# Summary of longitudinal speed of sound, density, maximum zone-centre phonon frequency without LO shift and bulk modulus for crystals of space group Cm that contain phosphorus

Using tblite 0.8.0 with GFN1-xTB, we calculated the longitudinal speed of sound, density, maximum zone-centre phonon frequency without LO shift and bulk modulus of 10 crystals of space group Cm that contain phosphorus. The table summarizes the values.

| crystal | longitudinal speed of sound (km/s) | density (g/cm³) | max. phonon at Γ, no LO shift (cm⁻¹) | bulk modulus (GPa) |
|---|---|---|---|---|
| In6As5P | 3.7 | 5.4 | 326.4 | 55 |
| AlGa4As4P | 4.6 | 4.6 | 336.1 | 57 |
| AlGa3In2P6 | 4.6 | 4.3 | 341.8 | 61 |
| In3AsP2 | 4.3 | 4.9 | 340.6 | 62 |
| Al4Ga2As5P | 5.1 | 4.1 | 398.9 | 65 |
| Al2GaAs2P | 5.3 | 3.8 | 394.4 | 65 |
| Al7InAs3P5 | 5.8 | 3.2 | 412.0 | 66 |
| Al5As4P | 5.5 | 3.6 | 406.0 | 68 |
| Al4AsP3 | 6.6 | 2.7 | 395.3 | 70 |
| Al7SbAs2P4 | 5.9 | 3.2 | 434.5 | 70 |

The density ranges from 2.7 g/cm³ for Al4AsP3 to 5.4 g/cm³ for In6As5P. In most cases, a higher longitudinal speed of sound goes together with a lower density. Calculations of this kind do not show whether all of these crystals can be made, and some of them exist only on paper.